### Point defects in crystals that contain silicon and their outward shift of the neighbours, maximum shift of a host atom and density of states near the Fermi level

The following table contains calculated values: the outward shift of the neighbours, maximum shift of a host atom and density of states near the Fermi level of 10 point defects in crystals that contain silicon, obtained with r2SCAN in the unnamed code.

```
crystal,crystal structure,defect,mean outward shift of neighbours (Å),max. shift of a host atom (Å),DOS within 0.4 eV of the Fermi level (states/eV per atom)
CaSi2,R-3m,"Si vacancy (site 2 of 2), cell of 23 atoms",0.07,0.143,0.23
TaWSi4,C2/m,"Si-on-W antisite, cell of 36 atoms",0.07,0.085,0.21
Zr3Ti3SiGe2,P-62m,"Ge vacancy, cell of 26 atoms",0.01,0.039,0.67
ThTc2Si2,I4/mmm,"Tc vacancy, +1.6% biaxial strain in the (001) plane, cell of 24 atoms",-0.01,0.037,0.79
TiSi,Cmmm,"Si-on-Ti antisite, cell of 32 atoms",-0.02,0.212,0.55
WSiGe,Cm,"Si vacancy (next to 5 Ge and 5 W), cell of 35 atoms",-0.03,0.193,0.30
Ti2MoSi6,C222,"Mo vacancy, cell of 35 atoms",-0.04,0.120,0.33
Ti2SiGe,C2/m,"Si-on-Ge antisite, +2.4% biaxial strain in the (001) plane, cell of 36 atoms",-0.05,0.423,0.55
Ti3MoSi4,Pmmm,"Ti vacancy (site 3 of 3), −1.5% biaxial strain in the (010) plane, cell of 31 atoms",-0.07,0.220,0.53
SiGe2Pb,Pmn2_1,"Ge vacancy (next to 1 Pb and 3 Si), cell of 31 atoms",-0.45,2.072,0.25
```

The density of states near the Fermi level is highest for the Tc vacancy in ThTc2Si2, at 0.79 states/eV per atom, and lowest for the Si-on-W antisite in TaWSi4, at 0.21 states/eV per atom. In this table, the density of states near the Fermi level and the maximum shift of a host atom show no clear relation.